**Computed mean nearest-neighbour distance, elastic constant C33 and elastic constant C13 for crystals of space group P3m1**

This table lists the mean nearest-neighbour distance, elastic constant C33 and elastic constant C13 of 8 crystals of space group P3m1, calculated with PBEsol in VASP.

```
crystal	mean nearest-neighbour distance (Å)	C33 (GPa)	C13 (GPa)
Cd5HgTe4Se2	2.727	72	31
Zn3Cd3SeS5	2.381	120	46
Ga4SbAs2P	2.442	144	29
ZnSiAsP	2.284	160	29
AlCuAg2	2.620	205	84
Si3GeC2	1.971	366	90
WMoC	2.106	538	235
ZrNb3C2N2	2.210	586	176
```

The largest mean nearest-neighbour distance in the table belongs to Cd5HgTe4Se2, at 2.727 Å, and the smallest mean nearest-neighbour distance belongs to Si3GeC2, at 1.971 Å. On the whole, a larger mean nearest-neighbour distance goes along with a lower elastic constant C33 in this table. AlCuAg2 doesn't follow this tendency: its mean nearest-neighbour distance is larger than that of Zn3Cd3SeS5 (2.620 Å against 2.381 Å), yet its elastic constant C33 is higher (205 GPa against 120 GPa). A further case is ZrNb3C2N2 compared with Si3GeC2. With 2.210 Å against 1.971 Å, the mean nearest-neighbour distance of ZrNb3C2N2 is larger, yet its elastic constant C33 is higher: 586 GPa for ZrNb3C2N2 and 366 GPa for Si3GeC2.